To get a feel for how such data can be read, we start from a table of 17 crystals of space group P6/mmm. Their longitudinal speed of sound and Debye temperature were calculated with r2SCAN in the unnamed code.

```
crystal    longitudinal speed of sound (km/s)  elastic Debye temperature (K)
VB2                                    11.095                        1163.79
ZrNbB4                                  9.434                         916.25
NbB2                                    9.182                         871.90
HfNbB4                                  8.041                         785.06
HfBe5                                   7.096                         696.66
Ti                                      6.747                         499.28
LaRu3B2                                 6.151                         458.08
ThLaRu6B4                               5.951                         440.07
Sc                                      5.668                         367.27
HfAl2                                   5.388                         395.98
CoSn                                    5.330                         392.90
CaPd5                                   4.758                         313.69
IrSn                                    4.710                         315.43
LiPt5                                   4.214                         277.82
Hf                                      3.902                         267.95
ThLaAg4                                 3.278                         184.89
LaAg2                                   3.175                         165.31
```

Reading down the column, we find that the Debye temperature is highest for VB2, at 1163.79 K, and lowest for LaAg2, at 165.31 K. As a rule of thumb for this table, a higher longitudinal speed of sound mostly comes with a higher Debye temperature, even if not every pair of crystals follows it.

An exception can be found in Sc and HfAl2. With 5.668 km/s, Sc has a higher longitudinal speed of sound than HfAl2 with 5.388 km/s, yet its Debye temperature (367.27 K) is lower than the Debye temperature of HfAl2 (395.98 K). Among the crystals listed, 3 contain niobium. Their Debye temperature averages 857.74 K, compared with 424.22 K for the others.